We calculate the Poisson's ratio, transverse speed of sound and estimated Vickers hardness of 12 crystals of space group Pmm2 with PET-OMat-S in UPET 0.3.1, and the table below gives the results.

```
crystal       Poisson's ratio  transverse speed of sound (km/s)  estimated Vickers hardness (GPa)
Si5Ge3                 0.2061                               4.0                                 8
Al5GaAsP5              0.2550                               4.0                                 7
Al3Ga3As2P4            0.2460                               3.5                                 7
Ga5InP6                0.2455                               3.3                                 7
Al5GaAs5P              0.2510                               3.3                                 6
AlGaIn2P4              0.2704                               3.1                                 6
Ga4SbAs2P              0.2353                               2.7                                 6
Al3InSbAsP2            0.2687                               3.0                                 5
AlGaIn2As4             0.2659                               2.5                                 5
InBAsP                 0.3585                               2.3                                 4
AlGa2InSb4             0.2578                               2.2                                 4
AlGaIn2Sb3As           0.2707                               2.2                                 4
```

InBAsP has the highest Poisson's ratio in the table, 0.3585, and Si5Ge3 has the lowest Poisson's ratio, 0.2061. We see estimated Vickers hardness and Poisson's ratio move in opposite directions in most rows: a crystal with a higher estimated Vickers hardness usually has a lower Poisson's ratio. Al5GaAsP5 and Ga4SbAs2P go against this tendency: Al5GaAsP5 has the higher estimated Vickers hardness (7 GPa against 6 GPa), yet its Poisson's ratio is higher, 0.2550 against 0.2353. For the remaining crystals the mean Poisson's ratio is 0.2387, while for the 7 that contain indium it is 0.2768.